Lattice parameters c of crystals of space group P4/mmm that contain nitrogen

For 6 crystals of space group P4/mmm that contain nitrogen, we compute the lattice parameters c with PBE+D3(BJ), using CP2K, and collect the results in the table below. We obtain the mean atomic mass from the formula, not from the calculations.

| crystal | mean atomic mass (u) | c (Å) |
|---|---|---|
| Na2AgN | 41.96 | 4.092 |
| Li2AgN | 33.94 | 4.150 |
| In2AgN | 87.88 | 4.256 |
| AgAu2N | 128.95 | 4.389 |
| Cu2AgN | 62.24 | 4.402 |
| Al2AsN | 35.72 | 4.725 |

Al2AsN has the largest lattice parameter c in the table (4.725 Å), and Na2AgN has the smallest lattice parameter c (4.092 Å). For this set of crystals, knowing the mean atomic mass tells us little about the lattice parameter c.